This table covers 10 crystals of space group P2/m and gives density and volume per atom for each. The values come from EAM calculations run in LAMMPS 22 Jul 2025.

\begin{tabular}{lrr}
\hline
crystal & density (g/cm³) & volume per atom (Å³) \\
\hline
Fe5Co2Ni3 & 8.38 & 11.36 \\
FeCo2Ni & 8.65 & 11.15 \\
FeCo5 & 8.66 & 11.20 \\
TiMo3 & 8.67 & 16.08 \\
FeCo2Pd & 9.42 & 12.35 \\
AlWMo2 & 10.22 & 16.36 \\
FeCo2Pt & 12.91 & 11.86 \\
WMo & 14.70 & 15.80 \\
W3Mo & 16.93 & 15.87 \\
TaW & 18.01 & 16.82 \\
\hline
\end{tabular}

- Crystals with a higher density tend to have a larger volume per atom.
- FeCo2Pt breaks the tendency. With 12.91 g/cm³, its density is higher than the 8.67 g/cm³ of TiMo3. Its volume per atom of 11.86 Å³ is smaller than the 16.08 Å³ of TiMo3.
- Density equals mean atomic mass over volume per atom. Mass in u, volume in Å³, times 1.6605: the result is in g/cm³.
- Down one group of the periodic table: FeCo2Ni 11.15 Å³, FeCo2Pd 12.35 Å³, FeCo2Pt 11.86 Å³. The volume per atom does not change in one direction throughout.